Calculated lattice parameter c and volume per atom of crystals of space group P-6m2 that contain selenium

The table lists the lattice parameter c and volume per atom of 7 crystals of space group P-6m2 that contain selenium, calculated with PBE+D3(BJ) in CP2K.

```json
[
  {"crystal": "Al2SeS", "c (Å)": 15.8841, "volume per atom (Å³)": 22.7},
  {"crystal": "Ga2SeS", "c (Å)": 15.7242, "volume per atom (Å³)": 23.1},
  {"crystal": "GaSe", "c (Å)": 15.8774, "volume per atom (Å³)": 24.6},
  {"crystal": "GaInSeS", "c (Å)": 16.1126, "volume per atom (Å³)": 25.4},
  {"crystal": "GaInSe2", "c (Å)": 16.3075, "volume per atom (Å³)": 27.0},
  {"crystal": "In2SeS", "c (Å)": 16.4653, "volume per atom (Å³)": 28.1},
  {"crystal": "GaTlTeSe", "c (Å)": 16.5010, "volume per atom (Å³)": 30.3}
]
```

For most pairs of crystals in the table, the one with the larger volume per atom also has the larger lattice parameter c. One deviation concerns Ga2SeS and Al2SeS: with 23.1 Å³ against 22.7 Å³, Ga2SeS has the larger volume per atom, yet its lattice parameter c, 15.7242 Å, is smaller than the 15.8841 Å of Al2SeS. For the 4 crystals that contain sulfur, the mean volume per atom is 24.8 Å³. For the remaining crystals it is 27.3 Å³.